**Table of minimum direct gaps for crystals of space group P-3m1**

The table lists minimum direct gaps for 11 crystals of space group P-3m1, calculated with r2SCAN in GPAW. All crystal structures had been relaxed with PBE before these calculations. Mean atomic masses come from the chemical formulas, not from the calculations.

| crystal | mean atomic mass (u) | minimum direct gap (eV) |
|---|---|---|
| Rb2HfF6 | 51 | 7.960 |
| YScF6 | 31 | 6.390 |
| Sc2GaInO6 | 37 | 2.513 |
| SrMg2N2 | 33 | 2.294 |
| ScGaCu2O4 | 38 | 1.798 |
| Cs2PtC2 | 97 | 1.433 |
| GaInCu2O4 | 47 | 1.297 |
| YIn2N3 | 60 | 1.225 |
| SrMg2Bi2 | 111 | 1.080 |
| BaMg2Bi2 | 121 | 1.052 |
| Na2PtC2 | 53 | 0.534 |

- The minimum direct gap ranges from 0.534 eV for Na2PtC2 to 7.960 eV for Rb2HfF6.
- Crystals with a higher mean atomic mass tend to have a smaller minimum direct gap.
- The tendency fails for Rb2HfF6 compared with SrMg2N2. Its mean atomic mass is higher (51 u against 33 u), but its minimum direct gap is larger (7.960 eV against 2.294 eV).